### Band gaps in crystals that contain scandium

For 9 crystals that contain scandium, we calculated the band gaps with r2SCAN, using VASP. The results are collected in the table that follows. Before these calculations, each structure was relaxed with another method, rVV10. The mean atomic mass in the table is not a result of the calculations. It follows directly from the chemical formula.

| crystal | structure | mean atomic mass (u) | band gap (eV) |
|---|---|---|---|
| ScGe2SbTe5 | P3m1 | 105.6 | 0.4 |
| ScInGe2Te5 | P3m1 | 104.8 | 0.0 |
| Sc2Ge2Te5 | P-3m1 | 97.0 | 0.8 |
| ScGeSnSbSe5 | P3m1 | 83.7 | 0.6 |
| ScGe2SbSe5 | P3m1 | 78.5 | 0.7 |
| Sc3GeSbSe7 | P3m1 | 73.5 | 1.1 |
| ScGeSnSbSe2S3 | P3m1 | 68.0 | 0.7 |
| ScGe2SbS5 | P3m1 | 52.5 | 0.9 |
| Sc2Ge2O5 | P-3m1 | 35.0 | 1.2 |

The largest band gap belongs to Sc2Ge2O5 (1.2 eV), while ScInGe2Te5 has the smallest (0.0 eV). As a rule of thumb, the mean atomic mass runs against the band gap here. A crystal whose band gap is larger mostly has a mean atomic mass that is lower. Compare Sc2Ge2Te5 and ScGe2SbSe5: the band gap is larger for Sc2Ge2Te5 (0.8 eV, against 0.7 eV), while the mean atomic mass is higher (97.0 u, against 78.5 u).